Calculated work function and density of states near the Fermi level for films with (111) faces

Calculated with PBEsol in GPAW 26.7.0: work function and density of states near the Fermi level for 10 films with (111) faces. The input structures are PBE relaxed structures.

```
crystal         crystal structure                              film  work function (eV)  DOS within 0.2 eV of the Fermi level (states/eV per atom)
La3In(111)             Cu3Au type                            14.7 Å                3.11                                                      1.350
LaIn3(111)             Cu3Au type                            11.1 Å                3.65                                                      0.549
La2CeSn9(111)                   –            8 Å, La at the surface                3.85                                                      1.014
Ni3Bi2As4(111)                  –           10 Å, Bi at the surface                4.03                                                      0.658
CeY2Sn9(111)                    –             8 Å, Y at the surface                4.03                                                      0.984
Zr3Al(111)                      –            8 Å, Al at the surface                4.09                                                      1.783
Sn3H(111)                       –  12 Å, H-capped, H at the surface                4.49                                                      0.028
Fe3Pt(111)                      –            9 Å, Fe at the surface                4.95                                                      1.218
Au(111)                       fcc                            12.0 Å                5.30                                                      0.309
Ni3Pt(111)                      –            8 Å, Pt at the surface                5.32                                                      1.716
```

The work function of Ni3Pt(111), 5.32 eV, is the largest in the table. That of La3In(111), 3.11 eV, is the smallest. In this set, density of states near the Fermi level does not follow work function in any clear way. The 3 crystals that contain lanthanum have a mean work function of 3.54 eV, the rest 4.60 eV.